Here we compare 11 crystals that contain zinc by their Debye temperature, minimum optical phonon frequency and elastic constant C44. All values come from calculations with PBE in VASP.

```
crystal              elastic Debye temperature (K)  min. optical phonon at Γ (cm⁻¹)  C44 (GPa)
Zn3Au (Cu3Au type)                           148.0                               71       9.55
MgZn2CdTe4 (P3m1)                            185.8                               26      12.87
ZnPbCl6 (R-3)                                195.3                               52      15.67
ZnGeCl6 (R-3)                                245.6                               29      14.77
MgZn2HgS4 (P3m1)                             265.9                               30      18.54
HfZn2 (cubic Laves)                          305.3                               88      58.22
ZrZn3 (Cu3Au type)                           329.5                              112      70.03
LaZnPO (P4/nmm)                              332.3                               59      29.22
Mg3ZnSe4 (Pm-3m)                             354.1                              -55      40.15
ZnAl3FeNi3 (P4mm)                            497.2                              114     114.82
Sc2ZnO4 (spinel)                             600.9                              112      87.53
```

The lowest Debye temperature belongs to Zn3Au (148.0 K), the highest Debye temperature to Sc2ZnO4 (600.9 K). As a rule, the Debye temperature is higher where the elastic constant C44 is higher.

The tendency does not hold for HfZn2 and LaZnPO. Although HfZn2 has a higher elastic constant C44 (58.22 GPa against 29.22 GPa), its Debye temperature is lower than that of LaZnPO (305.3 K against 332.3 K). Compare ZrZn3 with Mg3ZnSe4 as well. Here the higher elastic constant C44 belongs to ZrZn3 (70.03 GPa, while Mg3ZnSe4 has 40.15 GPa), and still ZrZn3 shows a lower Debye temperature, namely 329.5 K against 354.1 K.

Where the table gives a negative frequency, the mode is in fact imaginary. The structure then does not sit at a stable point in this form.